Table of work function and density of states near the Fermi level for films with (001) faces

Listed below are 12 films with (001) faces with their work function and density of states near the Fermi level, as obtained from PBE calculations in GPAW 26.7.0.

| crystal | crystal structure | film | work function (eV) | DOS within 0.2 eV of the Fermi level (states/eV per atom) |
|---|---|---|---|---|
| Co3Se4(001) | C2/m | 5.4 Å | 5.0 | 0.9 |
| Al2Ni(001) | – | 12 Å, Al at the surface | 4.1 | 0.5 |
| YAs(001) | – | 12 Å, Y at the surface | 3.9 | 0.1 |
| TaSi2(001) | – | 9 Å, Ta at the surface | 4.4 | 0.8 |
| InAuSn(001) | C2/m | 17.4 Å | 4.0 | 0.4 |
| NiRuSiGe(001) | P2_1/m | 19.4 Å | 4.5 | 0.4 |
| NiSi(001) | – | 11 Å, Ni at the surface | 4.7 | 0.4 |
| Ga2Co(001) | P4/mmm | 22.8 Å | 4.2 | 0.5 |
| TiSi2(001) | Fddd | 4.3 Å | 3.9 | 0.8 |
| HfTi4N5(001) | Immm | 15.3 Å | 3.0 | 0.5 |
| ZrHfC2(001) | – | 9 Å, Hf at the surface | 4.0 | 0.2 |
| Mn2Fe2Ni(001) | – | 7 Å, Mn at the surface | 3.7 | 0.9 |

Sorting the entries by work function does not bring the density of states near the Fermi level into any clear order. The largest work function in the table belongs to Co3Se4(001) (5.0 eV), the smallest work function to HfTi4N5(001) (3.0 eV).